For 10 crystals that contain silicon I have computed the elastic constant C44, density, maximum zone-centre phonon frequency without LO shift and minimum optical phonon frequency with SevenNet-l3i5, using SevenNet. The results are collected in the table below.

```
crystal      structure  C44 (GPa)  density (g/cm³)  max. phonon at Γ, no LO shift (cm⁻¹)  min. optical phonon at Γ (cm⁻¹)
Co2Pt3Si10      I4/mmm      26.20              7.4                                390.59                             41.6
CoPd3Si4          P4mm      43.93              7.4                                402.86                             68.2
TiSi2SnO8        I-4m2      61.82              4.6                               1006.49                            149.0
ZrMo2Si2        I4/mmm      66.48              6.8                                496.23                            101.8
Ta3Co3SiGe2        P-6      78.02             11.8                                381.03                             73.3
ZrSiC2             R3m      27.21              4.3                                735.44                            148.3
Ni2RuSi6        I4/mmm      43.95              5.1                                384.85                            110.9
Hf3W3Si2C4        P3m1     112.95             12.3                                587.36                             46.6
Ca6SiSnO2       P4/mmm      38.00              3.2                                305.79                             54.4
BaSc2Si2O8         P-3      19.40              3.1                                997.86                             69.3
```

Of the crystals in the table, Hf3W3Si2C4 has the highest elastic constant C44, 112.95 GPa, and BaSc2Si2O8 the lowest, 19.40 GPa. On the whole, crystals with a higher elastic constant C44 also have a higher density, although the rule is not without exceptions. Consider TiSi2SnO8 and Co2Pt3Si10. The elastic constant C44 is 61.82 GPa for TiSi2SnO8 and 26.20 GPa for Co2Pt3Si10, so TiSi2SnO8 has the higher elastic constant C44. Its density, however, is lower: 4.6 g/cm³, as against 7.4 g/cm³.